For 6 point defects in crystals that contain germanium, we calculated the gap between filled and empty levels and maximum atomic spin moment with rev-vdW-DF2, using VASP. The results are collected in the table that follows. Before these calculations, each structure was relaxed with another method, PBE.

| crystal | crystal structure | defect | gap between filled and empty levels (eV) | max. spin moment of an atom (μB) |
|---|---|---|---|---|
| Si3Ge5 | P3m1 | Si vacancy (site 2 of 3), cell of 31 atoms | 0.0 | 0.00 |
| Ti3GeO8 | P2/m | Ti vacancy (site 2 of 2), cell of 47 atoms | 0.0 | 0.00 |
| Si2GeO6 | C2 | 25% Al | 0.0 | 0.21 |
| Si5GeN8 | Pm | Bi-doped, cell of 42 atoms | 0.1 | 0.18 |
| Ge3N4 | P6_3/m | C-doped, cell of 28 atoms | 0.4 | 0.38 |
| GeO2 | P4_32_12 | Ge vacancy, cell of 23 atoms | 1.1 | 0.79 |

There is a general tendency in the table for a larger gap between filled and empty levels to go along with a larger maximum atomic spin moment. The tendency does not hold everywhere. Compared with Si2GeO6 with 25% Al, Bi-doped Si5GeN8 has a larger gap between filled and empty levels (0.1 eV against 0.0 eV) but a smaller maximum atomic spin moment (0.18 μB against 0.21 μB). On average, the maximum atomic spin moment is 0.13 μB for the 3 crystals that contain silicon and 0.39 μB for the remaining ones.